## Computed lattice parameter a and lattice parameter b for a set of crystals of space group Pmmm that contain iridium

The table lists the lattice parameter a and lattice parameter b of 7 crystals of space group Pmmm that contain iridium, calculated with r2SCAN in GPAW. Mean atomic masses are taken from the formulas, not from the calculations.

```
crystal    a (Å)   b (Å)  mean atomic mass (u)
InCuAgIr  3.8315  3.9289                 119.6
TaCoIrRu  3.7708  3.8035                 133.3
NbCoIrRu  3.7671  3.7969                 111.3
CoIrRuW   3.7157  3.7607                 134.0
NiPtIr2   2.7195  3.7189                 159.6
RhIr      2.7097  3.8354                 147.6
AlCuIr    2.7017  4.1848                  94.2
```

At the two ends of the range in lattice parameter a stand InCuAgIr, with 3.8315 Å, and AlCuIr, with 2.7017 Å. Within this set, the lattice parameter a does not follow the lattice parameter b in any recognizable way. Averaged over the 3 crystals that contain ruthenium, the lattice parameter a is 3.7512 Å. The remaining crystals average 2.9906 Å. It should be kept in mind that such calculations do not establish whether these crystals can all be made. Some exist only on paper.